The net spin moment per atom, volume per atom and formation energy of the 11 crystals that contain caesium in the following table are calculated values, obtained with PBE+U as implemented in VASP. The column of mean atomic masses is taken from the formulas and does not come from the calculations.

```json
[
  {"crystal": "Cs2Cr2P2O7", "structure": "Imm2", "mean atomic mass (u)": 42, "net moment per atom (μB)": 0.462, "volume per atom (Å³)": 20.56, "formation energy (eV/atom)": -2.106},
  {"crystal": "Cs2LiCrF6", "structure": "P-3m1", "mean atomic mass (u)": 44, "net moment per atom (μB)": 0.300, "volume per atom (Å³)": 18.20, "formation energy (eV/atom)": -3.140},
  {"crystal": "CsCoNiF6", "structure": "Imma", "mean atomic mass (u)": 41, "net moment per atom (μB)": 0.222, "volume per atom (Å³)": 15.65, "formation energy (eV/atom)": -2.513},
  {"crystal": "Cs3Mn2F7", "structure": "I4/mmm", "mean atomic mass (u)": 53, "net moment per atom (μB)": 0.000, "volume per atom (Å³)": 19.15, "formation energy (eV/atom)": -2.998},
  {"crystal": "Cs3Fe2CoF9", "structure": "P6_3/mmc", "mean atomic mass (u)": 49, "net moment per atom (μB)": 0.000, "volume per atom (Å³)": 16.76, "formation energy (eV/atom)": -2.715},
  {"crystal": "Cs2Ni2Bi2O7", "structure": "P-3m1", "mean atomic mass (u)": 70, "net moment per atom (μB)": 0.000, "volume per atom (Å³)": 21.69, "formation energy (eV/atom)": -1.365},
  {"crystal": "Cs2NaCr3F12", "structure": "R-3m", "mean atomic mass (u)": 37, "net moment per atom (μB)": 0.500, "volume per atom (Å³)": 16.97, "formation energy (eV/atom)": -3.119},
  {"crystal": "CsCoCuF6", "structure": "Imma", "mean atomic mass (u)": 41, "net moment per atom (μB)": 0.556, "volume per atom (Å³)": 15.67, "formation energy (eV/atom)": -2.331},
  {"crystal": "Cs3CrGe2O7", "structure": "C2/c", "mean atomic mass (u)": 54, "net moment per atom (μB)": 0.000, "volume per atom (Å³)": 21.37, "formation energy (eV/atom)": -2.103},
  {"crystal": "Cs2Cr2Al2O7", "structure": "Imm2", "mean atomic mass (u)": 41, "net moment per atom (μB)": 0.308, "volume per atom (Å³)": 19.45, "formation energy (eV/atom)": -2.265},
  {"crystal": "CsCoAs3O9", "structure": "P1", "mean atomic mass (u)": 40, "net moment per atom (μB)": 0.214, "volume per atom (Å³)": 16.58, "formation energy (eV/atom)": -1.711}
]
```

There is a general tendency for the mean atomic mass to be lower in crystals whose net spin moment per atom is larger. Cs2Cr2P2O7 and CsCoAs3O9 go against this: Cs2Cr2P2O7 has the larger net spin moment per atom of the two (0.462 μB against 0.214 μB), yet its mean atomic mass is higher (42 u against 40 u).